### Calculated volume per atom and maximum atomic spin moment of crystals of space group I4mm

For 10 crystals of space group I4mm, the volume per atom and maximum atomic spin moment were calculated with PBE using VASP 6.6.1. The results are collected in the following table.

```
crystal       volume per atom (Å³)  max. spin moment of an atom (μB)
Zn2Fe3RuGe2                  12.82                              1.84
FeCoPd                       12.95                              2.85
FeCoPt                       13.00                              2.84
SmCuBiO4                     13.99                              4.95
Ca2Mn6AsP4                   14.97                              2.03
RuWO5                        17.34                              0.66
GdCo2GeSn                    17.93                              6.78
EuGaRu2As                    18.81                              6.47
La5Ga15Co4Hg                 19.79                              0.00
La5Mn4Al15Au                 20.81                              3.28
```

At the two ends of the range in volume per atom are Zn2Fe3RuGe2, with 12.82 Å³, and La5Mn4Al15Au, with 20.81 Å³. For the crystals listed, the volume per atom gives no reliable indication of the maximum atomic spin moment.